## Computed layer spacing and band gap for sheets that contain molybdenum

You'll find 9 sheets that contain molybdenum listed below together with their layer spacing and band gap, each calculated with vdW-DF-C09 using SIESTA.

```
crystal                     form  layer spacing (Å)  band gap (eV)
MoSeS     turned 180°, S over Se              6.862           1.04
MoSnO5                  2 layers              6.839           2.13
WMoTe2S2                2 layers              6.536           0.00
ZnMoO4                  2 layers              6.047           2.61
MoTe2                   2 layers              6.980           0.92
Mo2Te3Se                2 layers              6.896           0.87
MoSe2                   2 layers              6.491           1.17
MoO3                    2 layers              6.921           1.45
NbMoS4                  2 layers              5.964           0.00
```

Averaged over the 3 crystals that contain oxygen, the band gap is 2.06 eV. For the others it is 0.67 eV. There is no obvious link between the band gap and the layer spacing here.